Listed below are the change in volume per atom and distance to the site's neighbours of 8 point defects in crystals that contain aluminium, as calculated with CHGNet 0.3.0 in the chgnet package.

| crystal | crystal structure | defect | change in volume (%) | mean distance to neighbours (Å) |
|---|---|---|---|---|
| Al4Ga2Sb3As3 | Cm | 16.7% Se | −1.806 | 2.6319 |
| Al2CuSiN4 | P-6m2 | Ni-doped, cell of 32 atoms | −0.635 | 1.7948 |
| ScAl2 | cubic Laves | 12.5% Hf | −0.489 | 3.1493 |
| NbAlO4 | C2/m | 16.7% Ga | 0.998 | 1.9950 |
| Sc4AlN5 | R-3m | In-doped, cell of 40 atoms | 2.251 | 2.2460 |
| Al4Ni3 | C2/m | 16.7% Pd | 3.172 | 2.7106 |
| Ti3NbAl2N2 | P3m1 | Bi-doped, cell of 32 atoms | 3.725 | 2.6739 |
| AlNi | CsCl type | 12.5% Hf | 4.510 | 2.6308 |

Between distance to the site's neighbours and change in volume per atom there is no evident trend across the listed crystals. The 3 crystals that contain nitrogen have a mean distance to the site's neighbours of 2.2382 Å. For the others, the mean is 2.6235 Å.